This data set lists the shear modulus, volume per atom and Poisson's ratio of 11 crystals that contain aluminium, all calculated with PET-OMAD-S in UPET 0.3.1.

| crystal | structure | shear modulus (GPa) | volume per atom (Å³) | Poisson's ratio |
|---|---|---|---|---|
| AlGaF6 | R-3 | 50.8 | 11.4 | 0.017 |
| AlGaRu2 | P4/mmm | 94.9 | 13.2 | 0.301 |
| AlGaS3 | C2/m | 41.8 | 18.7 | 0.270 |
| ZrAl | P4/mmm | 53.0 | 18.8 | 0.284 |
| Al4GaInP6 | C222 | 39.6 | 21.1 | 0.285 |
| Al4AsP3 | Pm | 35.0 | 21.7 | 0.288 |
| Al4As3P | I-42m | 37.4 | 22.2 | 0.276 |
| AlAs | zinc blende | 36.5 | 22.9 | 0.271 |
| LuAlP2 | P3m1 | 15.5 | 24.2 | 0.393 |
| Al2Ga2SbAs3 | Pmm2 | 34.5 | 24.2 | 0.261 |
| SrAl2As2 | P6_3/mmc | 39.6 | 24.4 | 0.216 |

A larger volume per atom mostly goes together with a lower shear modulus in this set, with some exceptions. An example that runs the other way is SrAl2As2, whose volume per atom of 24.4 Å³ is larger than the 21.7 Å³ of Al4AsP3, while its shear modulus, 39.6 GPa, is higher than the 35.0 GPa found for Al4AsP3. The mean volume per atom is 23.1 Å³ among the 5 crystals that contain arsenic and 17.9 Å³ among the rest. The volume per atom ranges from 11.4 Å³ for AlGaF6 up to 24.4 Å³ for SrAl2As2.